On the minimum direct gap, electron affinity and ionisation energy of films with (001) faces

The table that follows gives calculated values of minimum direct gap, electron affinity and ionisation energy for 8 films with (001) faces. All calculations were run in GPAW with HSE06@PBE. The crystal structures had been relaxed beforehand with PBEsol.

```
crystal         crystal structure                     film  minimum direct gap (eV)  electron affinity (eV)  ionisation energy (eV)
MgSnS2(001)                     –  10 Å, Sn at the surface                     1.31                    3.43                   4.740
TaAgS3(001)                  Pnma                   12.3 Å                     1.43                    4.86                   6.282
Sr2PdO3(001)                    –  13 Å, Sr at the surface                     2.24                    2.05                   4.144
SnO2(001)                P4_2/mnm                    6.4 Å                     2.49                    5.86                   8.342
Na3PS4(001)                     –   14 Å, S at the surface                     3.56                    2.90                   6.462
ZnO(001)                rock salt                    8.5 Å                     3.75                    4.01                   6.535
Te3Se2O10(001)                  –   9 Å, Se at the surface                     4.02                    3.39                   7.197
LiI(001)                        –  15 Å, Li at the surface                     5.24                    1.36                   6.555
```

Crystals with a higher ionisation energy tend to have a larger minimum direct gap as well. Counter to this trend, the ionisation energy of SnO2(001) (8.342 eV) is higher than that of ZnO(001) (6.535 eV), and yet the minimum direct gap of SnO2(001) (2.49 eV) is smaller than that of ZnO(001) (3.75 eV). Consider Na3PS4(001) and LiI(001). Their ionisation energy is practically the same, 6.462 eV against 6.555 eV, but their minimum direct gap is not, at 3.56 eV against 5.24 eV.